# Table of distance to the site's neighbours and change in volume per atom, point defects in crystals that contain phosphorus

Listed: distance to the site's neighbours and change in volume per atom of 7 point defects in crystals that contain phosphorus. All values were calculated with PBE in VASP 6.6.1.

```
crystal  crystal structure                                            defect  mean distance to neighbours (Å)  change in volume (%)
AlInSbP               P3m1                                          11.1% Si                             2.55                  0.30
Ir2P          antifluorite                         B-doped, cell of 24 atoms                             2.36                 −1.49
GaInP2                 R3m  25% Pb, +1.5% biaxial strain in the (0001) plane                             2.69                  1.71
Nb6AsP5                 C2                                          8.33% Ti                             2.54                 −0.19
Ta2AsP                Imm2   11.1% Si, −1% biaxial strain in the (001) plane                             2.57                  0.10
ZnP2                P2_1/c                                          12.5% Ag                             2.48                  0.75
GaInSbP               P3m1                                          12.5% Sn                             2.70                  1.64
```

Change in volume per atom: maximum for GaInP2 with 25% Pb (1.71 %), minimum for B-doped Ir2P (−1.49 %). Where the distance to the site's neighbours is larger, the change in volume per atom is mostly larger too. Ta2AsP with 11.1% Si and ZnP2 with 12.5% Ag run against this. Ta2AsP with 11.1% Si has the larger distance to the site's neighbours (2.57 Å against 2.48 Å), but its change in volume per atom, 0.10 %, is smaller than the 0.75 % of ZnP2 with 12.5% Ag. A mean change in volume per atom of 1.22 % is found for the 3 crystals that contain indium, against −0.21 % for the rest.